The table lists the minimum direct gap and minimum optical phonon frequency of 9 elemental crystals, calculated with PBE in VASP.

```
crystal,structure,minimum direct gap (eV),min. optical phonon at Γ (cm⁻¹)
C,I4/mmm,4.65,758.75
S,P3_221,2.61,47.88
S,P3_121,2.61,47.86
Si,I-43m,1.45,117.65
Si,P4_32_12,1.41,103.60
Si,I4/mmm,0.44,145.56
Ge,P4_32_12,0.29,48.82
Te,P3_121,0.20,82.00
Te,P3_221,0.20,82.00
```

No clear relation between minimum optical phonon frequency and minimum direct gap is apparent in this table. With almost equal minimum optical phonon frequencies, 47.88 cm⁻¹ for S (P3_221) and 48.82 cm⁻¹ for Ge, the two crystals still differ markedly in minimum direct gap: 2.61 eV against 0.29 eV.